Below you find the minimum direct gap and mean nearest-neighbour distance of 9 crystals of three elements. None of these values were measured. They were calculated with PBE in the unnamed code.

```json
[
  {"crystal": "Cs2TiCl6", "structure": "Fm-3m", "minimum direct gap (eV)": 2.282, "mean nearest-neighbour distance (Å)": 2.675},
  {"crystal": "Ag3AsSe3", "structure": "R3c", "minimum direct gap (eV)": 1.234, "mean nearest-neighbour distance (Å)": 2.504},
  {"crystal": "Zn2Cd3S5", "structure": "Cm", "minimum direct gap (eV)": 1.288, "mean nearest-neighbour distance (Å)": 2.440},
  {"crystal": "ZrTiS4", "structure": "P2_12_12", "minimum direct gap (eV)": 0.609, "mean nearest-neighbour distance (Å)": 2.391},
  {"crystal": "AsPS4", "structure": "I-4", "minimum direct gap (eV)": 1.194, "mean nearest-neighbour distance (Å)": 2.140},
  {"crystal": "TiGeO3", "structure": "cubic perovskite", "minimum direct gap (eV)": 2.152, "mean nearest-neighbour distance (Å)": 2.101},
  {"crystal": "Sc3BN4", "structure": "Cmc2_1", "minimum direct gap (eV)": 1.321, "mean nearest-neighbour distance (Å)": 1.866},
  {"crystal": "B2PN", "structure": "P-4m2", "minimum direct gap (eV)": 0.477, "mean nearest-neighbour distance (Å)": 1.741},
  {"crystal": "Be3PbO4", "structure": "P-62c", "minimum direct gap (eV)": 3.466, "mean nearest-neighbour distance (Å)": 1.725}
]
```

Next, compare the mean nearest-neighbour distance with the minimum direct gap. In this table, the two show no clear relation. A similar mean nearest-neighbour distance does not mean a similar minimum direct gap. B2PN has 1.741 Å and Be3PbO4 has 1.725 Å. Yet their minimum direct gap values are 0.477 eV and 3.466 eV.

Take the 3 crystals that contain sulfur. Their minimum direct gap averages 1.030 eV. The other crystals average 1.822 eV. Which crystal has the largest minimum direct gap? The answer is Be3PbO4, with 3.466 eV. The smallest minimum direct gap is found for B2PN, with 0.477 eV.